**Longitudinal speed of sound, Poisson's ratio and minimum optical phonon frequency, calculated for crystals of space group P3m1**

For 7 crystals of space group P3m1, longitudinal speed of sound, Poisson's ratio and minimum optical phonon frequency were calculated with MACE-MPA-0 in MACE 0.3.16, and the table gives the results.

```
crystal     longitudinal speed of sound (km/s)  Poisson's ratio  min. optical phonon at Γ (cm⁻¹)
AlNiCu                                    5.42           0.3354                           107.00
ZrHfCrN3                                  6.36           0.2914                            90.89
Ga2BP3                                    6.22           0.2939                            74.35
TiVMoN3                                   7.60           0.3199                            63.55
TiNb3SiC3                                 7.66           0.2731                            55.77
Zn5CdTeS5                                 4.32           0.3418                            22.25
Cd6TeSe3S2                                3.37           0.3525                            20.22
```

Cd6TeSe3S2 has the highest Poisson's ratio in the table, 0.3525. The lowest belongs to TiNb3SiC3, with 0.2731. Longitudinal speed of sound and Poisson's ratio tend to move in opposite directions in this table. The tendency fails for TiVMoN3 and ZrHfCrN3: longitudinal speed of sound 7.60 km/s against 6.36 km/s, Poisson's ratio 0.3199 against 0.2914. The crystal with the higher longitudinal speed of sound, TiVMoN3, has the higher Poisson's ratio.